This table gives computed maximum zone-centre phonon frequency without LO shift and elastic constant C33 for 15 crystals that contain barium. The calculations used PBEsol as implemented in Quantum ESPRESSO 7.5.

```
crystal	max. phonon at Γ, no LO shift (cm⁻¹)	C33 (GPa)
BaPH (R3m)	2099	46.76
Ba2CaB2O6 (R-3m)	1215	82.53
BaGaSnH (P3m1)	1170	49.48
Ba2ZrTiO6 (P4mm)	751	220.28
BaAl2C2 (P-3m1)	540	258.41
BaS3 (P-42_1m)	459	65.72
BaCa2F6 (P-3m1)	391	120.10
BaAl2Te4 (I422)	344	63.15
BaCdF4 (R-3m)	335	120.83
BaNa4S2Cl2 (P4/mmm)	324	34.63
BaHgF4 (R-3m)	319	109.11
BaSe3 (P-42_1m)	243	53.52
Ba3SeS2 (P-3m1)	228	67.31
BaNaP (P-62m)	208	75.34
BaPb2As2 (P-3m1)	133	37.34
```

The maximum zone-centre phonon frequency without LO shift spans from 133 cm⁻¹ for BaPb2As2 to 2099 cm⁻¹ for BaPH. No systematic dependence of the elastic constant C33 on the maximum zone-centre phonon frequency without LO shift appears in these data.